**Shear modulus, volume per atom, maximum zone-centre phonon frequency without LO shift and bulk modulus, computed for crystals that contain oxygen**

The following table gives shear modulus, volume per atom, maximum zone-centre phonon frequency without LO shift and bulk modulus for 13 crystals that contain oxygen, as calculated by SevenNet at the SevenNet-l3i5+D3(BJ) level.

| crystal | structure | shear modulus (GPa) | volume per atom (Å³) | max. phonon at Γ, no LO shift (cm⁻¹) | bulk modulus (GPa) |
|---|---|---|---|---|---|
| CaMgH4O4 | C2/m | 31.79 | 9.305 | 3749 | 54.02 |
| Na2InH4O4F | P4/nmm | 11.95 | 12.397 | 3384 | 31.06 |
| GeC3O8 | C2 | 66.81 | 9.153 | 1174 | 85.49 |
| BaGaBCl2O3 | P6_3/m | 19.00 | 16.776 | 1158 | 43.10 |
| MgSiO3 | R3c | 124.54 | 8.430 | 809 | 223.83 |
| MgZnSi2O6 | Pmc2_1 | 130.14 | 8.316 | 796 | 256.17 |
| Ba2TaAlO6 | P4/mmm | 101.83 | 13.039 | 687 | 157.45 |
| HfZn2PbO6 | R3 | 56.46 | 12.080 | 676 | 153.33 |
| In2Cd3SnO8 | Cm | 24.82 | 14.562 | 661 | 121.32 |
| Zn2AlIn3O8 | R-3m | 63.49 | 12.190 | 610 | 157.12 |
| Sc3SbO6 | R3 | 54.21 | 12.448 | 606 | 121.17 |
| Cs2ZnCdO3 | Pc | 23.09 | 19.166 | 484 | 59.89 |
| LaBiTe2O | P4/nmm | 17.71 | 28.256 | 420 | 52.39 |

Crystals with a larger volume per atom tend to have a lower shear modulus. Ba2TaAlO6 departs from the tendency relative to CaMgH4O4: volume per atom 13.039 Å³ against 9.305 Å³, shear modulus 101.83 GPa against 31.79 GPa. Its shear modulus is thus higher although its volume per atom is larger.